### Lattice parameter b and lattice parameter a for a set of crystals of space group P2/m that contain nitrogen

Here are 10 crystals of space group P2/m that contain nitrogen with their lattice parameter b and lattice parameter a. None of these numbers were measured. They come from WC calculations run in SIESTA.

```
crystal    b (Å)  a (Å)
NbMo3N4     2.87   4.95
WMoN        2.88   5.00
TiNb2MoN4   2.89   4.98
TiNb7N8     3.09   5.36
HfNb7N8     3.11   5.43
ZrNb7N8     3.12   5.42
YAl2InN4    3.16   5.37
YScGaInN4   3.22   5.67
YScAlInN4   3.24   5.44
ScGaInBN4   3.41   5.40
```

- Crystals with a larger lattice parameter b mostly have a larger lattice parameter a as well. The rule is not strict, though.
- Not every crystal fits. YAl2InN4 has a larger lattice parameter b than HfNb7N8, 3.16 Å against 3.11 Å. Yet its lattice parameter a is smaller, 5.37 Å against 5.43 Å.
- 3 crystals in the table contain molybdenum. Their mean lattice parameter b is 2.88 Å. For the rest, it is 3.19 Å.
- ScGaInBN4 has the largest lattice parameter b in the table, at 3.41 Å. NbMo3N4 has the smallest, at 2.87 Å.
- The series TiNb7N8 3.09 Å, ZrNb7N8 3.12 Å, HfNb7N8 3.11 Å swaps one element for the next one down its group. The lattice parameter b goes up at some steps and down at others.